### Table of density and mean nearest-neighbour distance: crystals that contain oxygen

The table lists density and mean nearest-neighbour distance for 8 crystals that contain oxygen, calculated with r2SCAN in the unnamed plane-wave code.

```json
[
  {"crystal": "YBiO4", "structure": "C2/c", "density (g/cm³)": 7.6, "mean nearest-neighbour distance (Å)": 2.0899},
  {"crystal": "Ba2NbFeO6", "structure": "Fm-3m", "density (g/cm³)": 6.5, "mean nearest-neighbour distance (Å)": 2.1806},
  {"crystal": "Y2HfNbO7", "structure": "Cm", "density (g/cm³)": 6.3, "mean nearest-neighbour distance (Å)": 2.0679},
  {"crystal": "Mg4Cd3O7", "structure": "C2/m", "density (g/cm³)": 5.9, "mean nearest-neighbour distance (Å)": 2.1143},
  {"crystal": "Zn2GaNO2", "structure": "Cmc2_1", "density (g/cm³)": 5.8, "mean nearest-neighbour distance (Å)": 1.9187},
  {"crystal": "BaSrCo6O8", "structure": "Immm", "density (g/cm³)": 5.3, "mean nearest-neighbour distance (Å)": 1.9827},
  {"crystal": "YTaO4", "structure": "Pmma", "density (g/cm³)": 4.2, "mean nearest-neighbour distance (Å)": 1.9429},
  {"crystal": "SnSO5", "structure": "Pnma", "density (g/cm³)": 3.6, "mean nearest-neighbour distance (Å)": 1.5891}
]
```

The mean nearest-neighbour distance is largest for Ba2NbFeO6, at 2.1806 Å, and smallest for SnSO5, at 1.5891 Å. The density is mostly higher where the mean nearest-neighbour distance is larger. Ba2NbFeO6 and YBiO4 break the pattern. The mean nearest-neighbour distance of Ba2NbFeO6 is larger (2.1806 Å against 2.0899 Å), but its density is lower (6.5 g/cm³ against 7.6 g/cm³).